# Calculated density, band gap and density of states near the Fermi level for crystals that contain iodine

This memo covers 15 crystals that contain iodine. For each one the table gives density, band gap and density of states near the Fermi level, as calculated with PBEsol in GPAW 26.7.0.

\begin{tabular}{lrrr}
\hline
crystal & density (g/cm³) & band gap (eV) & DOS within 0.2 eV of the Fermi level (states/eV per atom) \\
\hline
AuAsPI (Pmm2) & 7.76 & 0.00 & 0.5 \\
RbAu3IBrCl2 (P4/mmm) & 7.36 & 0.00 & 0.3 \\
Co2IN (P-4m2) & 6.97 & 0.00 & 1.2 \\
Ba2Hf2P3I3 (P-6m2) & 6.00 & 0.00 & 0.2 \\
CsCuI3 (P6\_3/mmc) & 5.47 & 0.00 & 0.7 \\
Cs2WI3Br3 (R3m) & 5.37 & 0.00 & 1.1 \\
AlCuIN (R3m) & 5.33 & 0.00 & 0.4 \\
ScI2 (fluorite) & 5.26 & 0.00 & 1.7 \\
KCuI3 (P6\_3/mmc) & 4.81 & 0.00 & 0.7 \\
Cs2LiGaI6 (P4/mmm) & 4.78 & 0.00 & 0.2 \\
Y3Si2I (P-3m1) & 4.75 & 0.00 & 0.3 \\
Li2I3 (R-3c) & 4.56 & 0.00 & 1.0 \\
LuTi2S4I (P4/mmm) & 4.50 & 0.00 & 0.5 \\
LaTi2S4I (P4/mmm) & 3.97 & 0.00 & 0.6 \\
ScP2S4I (P4/mmm) & 3.12 & 0.00 & 0.3 \\
\hline
\end{tabular}

There is no obvious pattern connecting density of states near the Fermi level with density in the table. The density is highest for AuAsPI, at 7.76 g/cm³, and lowest for ScP2S4I, at 3.12 g/cm³.